### Computed lattice parameter c, lattice parameter b and formation energy across crystals of space group P2

We calculated the lattice parameter c, lattice parameter b and formation energy for 9 crystals of space group P2 using HSE06 in the unnamed code, and the results are gathered in the table.

```
crystal      c (Å)  b (Å)  formation energy (eV/atom)
TaNbGa2O8   4.9524  5.571                      −2.473
MgMnW2O8    4.9530  5.736                      −2.305
Sc2TaNbO8   5.0972  5.682                      −3.290
TaNbIn2O8   5.1530  5.794                      −2.388
TaNbBi2O8   5.3777  5.656                      −2.173
Ta3Mo3CN5   6.3680  5.013                      −0.759
Ta3Mo3C4N2  6.3808  5.070                      −0.529
Ta3Mo3C5N   6.3857  5.087                      −0.349
Cu5Au5Sn2   7.5321  4.716                      −0.073
```

At −0.073 eV/atom, Cu5Au5Sn2 tops the table in formation energy, while Sc2TaNbO8 sits at the bottom with −3.290 eV/atom. By and large, the lattice parameter c and the formation energy rise together here: where the lattice parameter c is larger, the formation energy is usually higher too. A case that breaks the pattern is Sc2TaNbO8. Its lattice parameter c of 5.0972 Å is larger than the 4.9524 Å of TaNbGa2O8, and yet its formation energy, at −3.290 eV/atom, is lower than the −2.473 eV/atom of TaNbGa2O8. Averaged over the 5 crystals that contain oxygen, the formation energy is −2.526 eV/atom, compared with −0.427 eV/atom for the rest.